### Zinc vacancies: maximum gap near the Fermi level and maximum atomic spin moment

Here are 14 zinc vacancies with their maximum gap near the Fermi level and maximum atomic spin moment, all calculated with HSE06 in VASP. The geometries are those relaxed with PBE, a separate step with another method.

```
crystal     crystal structure                                                                                       defect  max. gap near the Fermi level (eV)  max. spin moment of an atom (μB)
MgZn2O3                  P3m1        Zn vacancy (site 2 of 2), +0.75% biaxial strain in the (0001) plane, cell of 23 atoms                               1.848                              0.52
Zn2Al3GaO8               R-3m                                                                 Zn vacancy, cell of 27 atoms                               3.614                              0.49
MgZn3O4                  P3m1                                                   Zn vacancy (site 2 of 3), cell of 31 atoms                               1.882                              0.49
MgZn4CdO6                  Cm                                                   Zn vacancy (site 2 of 4), cell of 23 atoms                               1.320                              0.47
ZnCdO2                   P3m1                                                   Zn vacancy (site 2 of 2), cell of 31 atoms                               0.707                              0.47
MgZnO2                 Pmn2_1                        Zn vacancy, +0.8% biaxial strain in the (001) plane, cell of 31 atoms                               2.640                              0.43
ZnSiO3                   Imm2                                                                 Zn vacancy, cell of 29 atoms                               3.432                              0.43
ZnAl2O4                spinel                                                                 Zn vacancy, cell of 27 atoms                               3.794                              0.42
Zn3CdO4                  P3m1                                                   Zn vacancy (site 1 of 3), cell of 31 atoms                               1.155                              0.41
Mg3ZnO4                 P-42m                          Zn vacancy, −1% biaxial strain in the (001) plane, cell of 31 atoms                               3.048                              0.39
Mg2ZnO3                  Immm                                                                 Zn vacancy, cell of 29 atoms                               4.095                              0.32
Zn2SeS                   P3m1  Zn vacancy (next to 1 S and 3 Se), −3% biaxial strain in the (0001) plane, cell of 35 atoms                               1.953                              0.29
Zn2PI                       –                                            Zn vacancy (3-fold site), sheet, cell of 35 atoms                               1.010                              0.24
ZnIn2Se4                  I-4                          Zn vacancy, −1% biaxial strain in the (001) plane, cell of 34 atoms                               1.350                              0.23
```

Here the maximum atomic spin moment and the maximum gap near the Fermi level seem unrelated, at least in any way the table makes clear. The Zn vacancy in Mg2ZnO3 has the largest maximum gap near the Fermi level in the table, 4.095 eV, and the Zn vacancy in ZnCdO2 the smallest, 0.707 eV. Of the crystals in the table, 3 contain cadmium. Their mean maximum gap near the Fermi level is 1.061 eV, against 2.606 eV for the others.